Degree of spin polarisation near the Fermi level, Fermi velocity and density of states near the Fermi level across crystals that contain vanadium

Calculations with PBE, run in CP2K, supply the degree of spin polarisation near the Fermi level, Fermi velocity and density of states near the Fermi level of the 11 crystals that contain vanadium in the table. We take the geometries from an earlier relaxation with PBEsol. The mean atomic mass in the table follows from the formula and not from the calculations.

```
crystal     structure  degree of spin polarisation (%)  mean Fermi velocity (×10⁵ m/s)  DOS within 0.2 eV of the Fermi level (states/eV per atom)  mean atomic mass (u)
HfVSiC            R3m                                0                            3.12                                                      0.622                 67.38
VRuGe2        Heusler                                1                            5.09                                                      0.409                 74.32
VMoSi    half-Heusler                                1                            3.73                                                      0.682                 58.33
VMn           WC type                               13                            2.88                                                      1.546                 52.94
TiVCN            P3m1                               17                            2.22                                                      0.744                 31.21
VMnB2            Amm2                               35                            2.85                                                      0.604                 31.88
HfV           WC type                               52                            2.42                                                      1.354                114.72
TiVFe2         P4/mmm                               62                            2.76                                                      0.868                 52.62
VNiSi    half-Heusler                               85                            1.40                                                      1.274                 45.91
MgVPBr           Pmm2                               96                            2.30                                                      0.616                 46.53
NaVSe2           R-3m                              100                            0.92                                                      1.086                 57.97
```

Crystals with a higher degree of spin polarisation near the Fermi level tend to have a lower Fermi velocity. TiVFe2 and TiVCN run against this trend: TiVFe2 has the higher degree of spin polarisation near the Fermi level (62 % against 17 %), yet its Fermi velocity is higher, 2.76 ×10⁵ m/s against 2.22 ×10⁵ m/s. Of all entries, NaVSe2 shows the highest degree of spin polarisation near the Fermi level (100 %), while HfVSiC shows the lowest (0 %).